### Density of states near the Fermi level and defect formation energy across point defects in crystals that contain silicon

Below you'll find 16 point defects in crystals that contain silicon with their density of states near the Fermi level and defect formation energy. These are calculated values. The method was PBEsol, run in VASP 6.6.1.

| crystal | crystal structure | defect | DOS within 0.4 eV of the Fermi level (states/eV per atom) | defect formation energy (eV) |
|---|---|---|---|---|
| Si2GeC | P1 | C-on-Si antisite (site 4 of 6), cell of 36 atoms | 0.1 | 3.054 |
| W4Si5Ge3 | Pm | W vacancy (site 4 of 4), cell of 23 atoms | 0.1 | 2.300 |
| Si4GeSn3 | R3m | Sn-on-Si antisite (next to 4 Si), cell of 32 atoms | 0.1 | 0.023 |
| CoNiSi4 | P4/mmm | Co-on-Ni antisite, cell of 24 atoms | 0.2 | -0.272 |
| SrSi2 | R-3m | Sr vacancy, cell of 35 atoms | 0.2 | 1.403 |
| SiGe5Sn2 | R3m | Ge vacancy (site 1 of 5), cell of 31 atoms | 0.2 | -0.095 |
| Hf2SiGeTe2 | P-4m2 | Si-on-Te antisite, cell of 24 atoms | 0.2 | 1.708 |
| PdPt3Si4 | Pm | Pd vacancy, cell of 31 atoms | 0.3 | 1.813 |
| HgPt10Si2Pb | Pmmm | Pb-on-Pt antisite (site 3 of 4), cell of 28 atoms | 0.3 | 0.666 |
| CoAuSi2 | Pmn2_1 | Si-on-Au antisite, cell of 32 atoms | 0.4 | 0.518 |
| PdPtSi | I-4m2 | Pd-on-Pt antisite, cell of 24 atoms | 0.4 | 0.170 |
| TiPdSi2 | Pmc2_1 | Ti vacancy, cell of 31 atoms | 0.5 | 1.687 |
| HfCo2Si2 | I4/mmm | H interstitial, cell of 26 atoms | 0.5 | 0.502 |
| ZrCo2Si2 | I4/mmm | Zr-on-Co antisite, cell of 25 atoms | 0.5 | 2.936 |
| BaLaAl2Si2 | P6/mmm | Ba-on-La antisite, cell of 36 atoms | 0.5 | 1.222 |
| Zr2TaCo2Si3 | Cmc2_1 | Si vacancy (site 3 of 3), cell of 47 atoms | 0.7 | 4.423 |

There is no clear link between density of states near the Fermi level and defect formation energy among these crystals. The defect energies refer to exchange of atoms with the pure elements. The defects themselves are neutral.